Young's modulus, Debye temperature and density of crystals of four elements

SevenNet 0.13.0 calculations at the SevenNet-0 level gave the Young's modulus, Debye temperature and density of 7 crystals of four elements shown in the table. The mean atomic mass depends only on the formula and is therefore not a calculated result.

| crystal | structure | Young's modulus (GPa) | mean atomic mass (u) | elastic Debye temperature (K) | density (g/cm³) |
|---|---|---|---|---|---|
| Mn2Al2SiGe | P4mm | 64 | 44 | 292.21 | 5.08 |
| NdCN2F | Cmcm | 90 | 41 | 363.83 | 5.20 |
| ZnGaAgSe3 | Cm | 39 | 80 | 188.69 | 5.28 |
| Cs2NiPd2Se4 | Fmmm | 16 | 95 | 115.02 | 5.33 |
| SiGeSn2O8 | Pm | 265 | 39 | 621.89 | 6.03 |
| Ba2TiPbO6 | Fm-3m | 172 | 63 | 421.92 | 7.08 |
| Li2Ta2PbO7 | I4/mmm | 170 | 58 | 423.05 | 7.80 |

The Young's modulus and the Debye temperature tend to increase together: crystals with a higher Young's modulus mostly have a higher Debye temperature. Ba2TiPbO6 has a higher Young's modulus than Li2Ta2PbO7 (172 GPa against 170 GPa), but its Debye temperature is lower (421.92 K against 423.05 K).